Calculated change in volume per atom and distance to the site's neighbours for point defects in crystals that contain arsenic

The table lists change in volume per atom and distance to the site's neighbours for 17 point defects in crystals that contain arsenic. All values were calculated with PBEsol in VASP.

\begin{tabular}{lrrrr}
\hline
crystal & crystal structure & defect & change in volume (\%) & mean distance to neighbours (Å) \\
\hline
ScAlInAs3 & P3m1 & 8.33\% C & -3.6 & 2.39 \\
Al3BiSbAs & P3m1 & Zn-doped, cell of 24 atoms & -1.0 & 2.55 \\
KMgAs & P6\_3mc & Ag-doped, cell of 24 atoms & -0.8 & 2.57 \\
AlBAs2 & P3m1 & Si-doped, cell of 36 atoms & -0.6 & 2.34 \\
Ga2AsP & P-4m2 & 12.5\% Si, +1\% biaxial strain in the (001) plane & -0.6 & 2.37 \\
Al2In2AsN3 & Pm & Si-doped, cell of 32 atoms & -0.5 & 2.46 \\
BAs & zinc blende & Se-doped, cell of 32 atoms & 0.1 & 2.11 \\
In3SbAsP & P3m1 & 25\% S & 0.3 & 2.63 \\
KNaMg2As2 & Pmm2 & S-doped, −1.5\% biaxial strain in the (100) plane, cell of 24 atoms & 0.6 & 2.57 \\
GaAlAs2 & Cm & 12.5\% Se, −0.8\% biaxial strain in the (100) plane & 0.7 & 2.54 \\
Al3SbAs2 & I-4m2 & Ge-doped, cell of 30 atoms & 0.8 & 2.56 \\
GaIn7As8 & Pmm2 & Se-doped, cell of 32 atoms & 1.0 & 2.68 \\
AlIn5As4P2 & Pmm2 & Sn-doped, cell of 24 atoms & 1.3 & 2.64 \\
AlInAs2 & R3m & Sn-doped, cell of 32 atoms & 2.1 & 2.68 \\
BaZn2As2 & I4/mmm & Te-doped, cell of 25 atoms & 2.2 & 2.78 \\
Ca2AsI & P3m1 & 25\% Sn & 3.0 & 3.06 \\
Al2Ga2Sb3As & Pm & 25\% Pb & 4.1 & 2.87 \\
\hline
\end{tabular}

At the top for change in volume per atom stands Al2Ga2Sb3As with 25% Pb, with 4.1 %. At the bottom stands ScAlInAs3 with 8.33% C, with -3.6 %. Where the distance to the site's neighbours is larger, the change in volume per atom is mostly larger too.

Compare Zn-doped Al3BiSbAs with Se-doped BAs. The distance to the site's neighbours is 2.55 Å for Zn-doped Al3BiSbAs and 2.11 Å for Se-doped BAs. The change in volume per atom is -1.0 % and 0.1 %. So Zn-doped Al3BiSbAs has the larger distance to the site's neighbours and yet the smaller change in volume per atom. Here too the tendency fails. The distance to the site's neighbours of Ag-doped KMgAs (2.57 Å) is larger than that of GaAlAs2 with 12.5% Se (2.54 Å), but the change in volume per atom of Ag-doped KMgAs (-0.8 %) is smaller than that of GaAlAs2 with 12.5% Se (0.7 %).